Calculated values of density of states near the Fermi level and lattice parameter c are given below for 7 crystals of space group P-62m. All calculations were performed with HSEsol in the unnamed code.

| crystal | DOS within 0.2 eV of the Fermi level (states/eV per atom) | c (Å) |
|---|---|---|
| Ta6Si2Ge | 0.69 | 3.382 |
| Ti6Si2Ge | 0.42 | 3.422 |
| Zr3Al3PdRh2 | 0.39 | 3.371 |
| Mo6Si2Ge | 0.38 | 3.138 |
| Zr3Al3PdIr2 | 0.37 | 3.375 |
| W6Si2Ge | 0.35 | 3.122 |
| Zr3Al3Ag2Pd | 0.33 | 4.126 |

In these data, the density of states near the Fermi level gives no clear indication of the lattice parameter c. At the top of the range in lattice parameter c stands Zr3Al3Ag2Pd with 4.126 Å. At the bottom stands W6Si2Ge with 3.122 Å.